**Crystals that contain gallium and their calculated transverse speed of sound and maximum zone-centre phonon frequency without LO shift**

We list 10 crystals that contain gallium in the table below. Each row shows the transverse speed of sound and maximum zone-centre phonon frequency without LO shift of one crystal. These values were computed with PBEsol in VASP 6.6.1.

```
crystal     structure  transverse speed of sound (km/s)  max. phonon at Γ, no LO shift (cm⁻¹)
AlGa2N3         P-3m1                               5.2                                 693.9
Li3AlGa2O6       C2/m                               4.4                                 603.2
GaN              R-3m                               4.0                                 861.3
Al2Ga2AsP3       Amm2                               3.6                                 428.0
Al2GaIn2P5         Cm                               3.3                                 433.4
AlGaSbP          Pmm2                               3.0                                 395.6
LiGa            Fd-3m                               2.7                                 365.3
Ga2Se2S            Cm                               2.1                                 324.1
Cs2LiGaCl6      Fm-3m                               1.9                                 277.0
AlGaIn2Se6      P-6m2                               1.9                                 352.5
```

Crystals with a higher maximum zone-centre phonon frequency without LO shift mostly have a higher transverse speed of sound as well. GaN and AlGa2N3 go against this tendency. The maximum zone-centre phonon frequency without LO shift of GaN is higher, at 861.3 cm⁻¹ against 693.9 cm⁻¹. Yet its transverse speed of sound is lower, at 4.0 km/s against 5.2 km/s. GaN has the highest maximum zone-centre phonon frequency without LO shift in the table, at 861.3 cm⁻¹. Cs2LiGaCl6 has the lowest, at 277.0 cm⁻¹.